Computed effective electron mass and minimum direct gap of crystals that contain nitrogen

All values in this table were calculated with LDA, using SIESTA 5.4.2. It covers the effective electron mass and minimum direct gap of 11 crystals that contain nitrogen.

| crystal | structure | electron mass (mₑ) | minimum direct gap (eV) |
|---|---|---|---|
| YIn5N6 | P-3m1 | 0.106 | 0.6 |
| B2PN | P-6m2 | 0.109 | 0.4 |
| CaZn2N2 | P-3m1 | 0.157 | 1.1 |
| YGa5N6 | P-3m1 | 0.238 | 0.7 |
| B2PN | P-4m2 | 0.251 | 0.4 |
| Ge3N4 | P31c | 0.284 | 2.4 |
| YAlN2 | R-3m | 0.297 | 2.0 |
| ScInN2 | P-3m1 | 0.366 | 1.1 |
| AlBPN | P3m1 | 0.421 | 1.5 |
| ZnSiN2 | R-3m | 0.434 | 3.1 |
| LiSi2N3 | Cmc2_1 | 0.714 | 5.5 |

Of all entries, LiSi2N3 had the largest effective electron mass (0.714 mₑ) and YIn5N6 the smallest (0.106 mₑ). In most cases, the crystals with the larger minimum direct gap also showed the larger effective electron mass.

CaZn2N2 and B2PN (P-4m2) went against this trend. CaZn2N2 had the larger minimum direct gap of the two (1.1 eV against 0.4 eV), yet its effective electron mass was smaller: 0.157 mₑ against 0.251 mₑ. Comparing Ge3N4 with ScInN2 gave one more exception. For Ge3N4, the minimum direct gap was larger (2.4 eV as opposed to 1.1 eV), whereas the effective electron mass was smaller (0.284 mₑ as opposed to 0.366 mₑ).